### Tantalum vacancies in crystals that contain aluminium: calculated density of states near the Fermi level, defect formation energy and maximum shift of a host atom

I calculated the density of states near the Fermi level, defect formation energy and maximum shift of a host atom of 6 tantalum vacancies in crystals that contain aluminium with r2SCAN in VASP 6.6.1 and list the results in the table below.

```
crystal	crystal structure	defect	DOS within 0.4 eV of the Fermi level (states/eV per atom)	defect formation energy (eV)	max. shift of a host atom (Å)
TiTaAl4	Amm2	Ta vacancy, cell of 35 atoms	0.389	1.21	0.08
Ta3Al5	Pmmm	Ta vacancy (next to 10 Al and 2 Ta), cell of 31 atoms	0.416	1.12	0.11
Zr3Ta3Al2C4	P-3m1	Ta vacancy (6-fold site), cell of 35 atoms	0.354	7.10	0.11
Ta3AlC2	P6_3/mmc	Ta vacancy (3-fold site), cell of 47 atoms	0.234	3.51	0.12
TiTaAl6	P4/mmm	Ta vacancy, cell of 31 atoms	0.293	1.93	0.12
TaAlSiC	R3m	Ta vacancy, cell of 27 atoms	0.270	3.06	0.57
```

- Across the table, the maximum shift of a host atom and the density of states near the Fermi level broadly move in opposite directions.
- An exception is found for the Ta vacancy in Ta3Al5 and the Ta vacancy in TiTaAl4: the maximum shift of a host atom of the Ta vacancy in Ta3Al5 is larger (0.11 Å against 0.08 Å), yet its density of states near the Fermi level is higher (0.416 states/eV per atom against 0.389 states/eV per atom).
- Among the crystals, 3 contain carbon. Their mean maximum shift of a host atom is 0.27 Å, compared with 0.10 Å for the others.

The energies I report are for neutral defects, where the exchanged atoms come from or go to the pure elements.